Maximum gap near the Fermi level and maximum atomic spin moment for point defects in crystals that contain gallium

The table below lists the maximum gap near the Fermi level and maximum atomic spin moment of 14 point defects in crystals that contain gallium, calculated with PBE in Quantum ESPRESSO.

| crystal | crystal structure | defect | max. gap near the Fermi level (eV) | max. spin moment of an atom (μB) |
|---|---|---|---|---|
| LaYAlGaO6 | R3 | Ga vacancy, cell of 39 atoms | 4.589 | 0.29 |
| MgScGaO4 | R3m | Mg-on-Ga antisite, cell of 28 atoms | 3.259 | 0.24 |
| Al5GaN6 | P3m1 | 5.56% C | 2.974 | 0.34 |
| AlGa2B2N5 | Imm2 | C-doped, cell of 50 atoms | 2.112 | 0.27 |
| NaGaSi2O6 | C2/c | 12.5% Sb | 2.088 | 0.15 |
| ScGaO3 | R3c | 8.33% N | 1.991 | 0.59 |
| GaBO3 | R-3c | 16.7% N | 1.928 | 0.44 |
| AlGaO3 | R32 | Pb-doped, cell of 40 atoms | 1.748 | 0.13 |
| GaAlN2 | R3m | Pb-doped, cell of 28 atoms | 1.305 | 0.18 |
| Ga3AlN4 | Cm | Ga vacancy (site 3 of 6), cell of 31 atoms | 0.849 | 0.51 |
| GaIn3Se2S2 | Pm | Ge-doped, cell of 32 atoms | 0.827 | 0.12 |
| AlGaIn2O6 | P-6m2 | Pb-doped, cell of 30 atoms | 0.721 | 0.14 |
| AlGa3InN5 | Cm | Ga vacancy (site 1 of 3), cell of 29 atoms | 0.627 | 0.46 |
| Y2GaInN4 | P-42m | In vacancy, cell of 31 atoms | 0.369 | 0.42 |

The largest maximum gap near the Fermi level in the table belongs to the Ga vacancy in LaYAlGaO6 (4.589 eV), and the smallest to the In vacancy in Y2GaInN4 (0.369 eV). I see no clear relation between the maximum gap near the Fermi level and the maximum atomic spin moment in this table. Of the crystals listed, 4 contain indium. Their mean maximum gap near the Fermi level is 0.636 eV, while the others have a mean of 2.284 eV.